**Table of mean nearest-neighbour distance and surface energy for films that contain tungsten**

This table holds 17 films that contain tungsten. Each row gives the mean nearest-neighbour distance and surface energy, calculated with PET-OMAD-S in UPET 0.3.1.

\begin{tabular}{lrrrr}
\hline
crystal & crystal structure & film & mean nearest-neighbour distance (Å) & surface energy (J/m²) \\
\hline
WMo3(110) & P4/mmm & 9.0 Å & 2.64 & 3.114 \\
WMo2(100) & Fmmm & 4.7 Å & 2.61 & 3.827 \\
Ta5WC6(010) & Cmmm & 6.7 Å & 2.15 & 1.581 \\
WO2(100) & rutile & 12.5 Å & 1.94 & 1.664 \\
CaWO4(101) & I4\_1/a & 9.5 Å & 1.88 & 0.612 \\
W3Mo2(110) & C2/m & 12.6 Å & 2.63 & 3.445 \\
TiW2(100) & Fmmm & 7.8 Å & 2.61 & 3.324 \\
WMoSi4(100) & C2/m & 11.7 Å & 2.55 & 2.439 \\
W2CO(11-20) & P3m1 & 5.9 Å & 1.99 & 1.367 \\
WAs(110) & I4\_1md & 4.7 Å & 2.56 & 1.217 \\
RuWO4(100) & Cmmm & 13.5 Å & 1.91 & 1.419 \\
WSi2(100) & I4/mmm & 6.5 Å & 2.55 & 2.844 \\
Ta2WMoSi8(010) & Cmm2 & 8.0 Å & 2.55 & 2.240 \\
HfVWC3(11-20) & P3m1 & 6.3 Å & 2.03 & 3.104 \\
W3Si5Ge(100) & Fmm2 & 4.6 Å & 2.53 & 2.160 \\
ZnWO4(001) & P2/c & 5.0 Å & 1.80 & 0.695 \\
TiWAsP(010) & Imm2 & 6.6 Å & 2.44 & 2.320 \\
\hline
\end{tabular}

WMo2(100) has the highest surface energy in the table, at 3.827 J/m². CaWO4(101) has the lowest, at 0.612 J/m². The surface energy and the mean nearest-neighbour distance tend to rise together. A higher surface energy usually goes with a larger mean nearest-neighbour distance. An exception is HfVWC3(11-20) against WAs(110). Its surface energy is higher (3.104 J/m² against 1.217 J/m²), yet its mean nearest-neighbour distance is smaller (2.03 Å against 2.56 Å). Group the crystals. Those that contain oxygen (5 of them) average 1.151 J/m² in surface energy. The remaining ones average 2.635 J/m². The surface energy of WMo3(110) is 3.114 J/m². The surface energy of HfVWC3(11-20) is 3.104 J/m², nearly the same. Yet the mean nearest-neighbour distance is 2.64 Å for WMo3(110) and 2.03 Å for HfVWC3(11-20).